The table below lists minimum direct gaps for 17 crystals of three elements, calculated with PBE in GPAW. Structural relaxation had been carried out earlier with PBEsol, not with the method of these calculations. The mean atomic mass requires no calculation of the kind described here. It is fixed by the formula.

| crystal | structure | minimum direct gap (eV) | mean atomic mass (u) |
|---|---|---|---|
| CdHgS2 | Cm | 0.344 | 94.28 |
| LiBiSe2 | R3m | 1.629 | 93.47 |
| GaAlSb2 | P3m1 | 0.497 | 85.06 |
| Sr6GaAs5 | P6_3/mcm | 0.929 | 80.84 |
| Ga2InP3 | I-4m2 | 1.274 | 57.86 |
| AlBiO3 | R3c | 2.951 | 56.79 |
| KBeSb | P6_3/mmc | 1.306 | 56.62 |
| Si2PbN4 | P2_1/m | 1.031 | 45.63 |
| NbInO4 | Cmmm | 2.098 | 45.29 |
| Na3YCl6 | R-3 | 5.352 | 37.06 |
| LiCuCl2 | Pmn2_1 | 1.707 | 35.35 |
| ScInF6 | R-3 | 5.890 | 34.22 |
| ZrTiO4 | P-4m2 | 2.475 | 33.85 |
| GaAlN2 | Cm | 2.979 | 31.18 |
| ZrTi3O8 | Pm | 3.225 | 30.23 |
| Si4GeC5 | I-4 | 2.066 | 24.50 |
| NaPN2 | I-42d | 4.864 | 20.49 |

The minimum direct gap ranges from 0.344 eV for CdHgS2 to 5.890 eV for ScInF6. As a tendency, the crystals whose minimum direct gap is larger show a lower mean atomic mass. One departure from this concerns Na3YCl6 and Si4GeC5. Although the minimum direct gap of Na3YCl6 is larger, at 5.352 eV against 2.066 eV, its mean atomic mass is higher, at 37.06 u against 24.50 u.